Elastic constant C44 and bulk modulus of crystals that contain lithium

Listed below are 9 crystals that contain lithium together with their elastic constant C44 and bulk modulus. All values were obtained from PET-OMat-S calculations performed in UPET.

```
crystal      structure  C44 (GPa)  bulk modulus (GPa)
Li2Co3Ni3C2      P-4m2         53              169.72
Li2TaNbO6          R-3        113              139.26
Li2AlPd          F-43m         45               66.32
Li2CuSn          F-43m         54               54.27
LiCdAsO4           I-4         23               49.08
LiCe2ZnIn2       P-6m2         34               48.06
Li2TlAg        Heusler         27               34.77
KLiMnS2          I-4m2          3               27.66
Li6ZnAg           R-3m          7               23.87
```

Across the table, the elastic constant C44 mostly rises with the bulk modulus, though not in every case. The tendency does not hold for Li2Co3Ni3C2 and Li2TaNbO6. Although the bulk modulus of Li2Co3Ni3C2 is higher (169.72 GPa compared with 139.26 GPa), its elastic constant C44, 53 GPa, is lower than that of Li2TaNbO6, 113 GPa.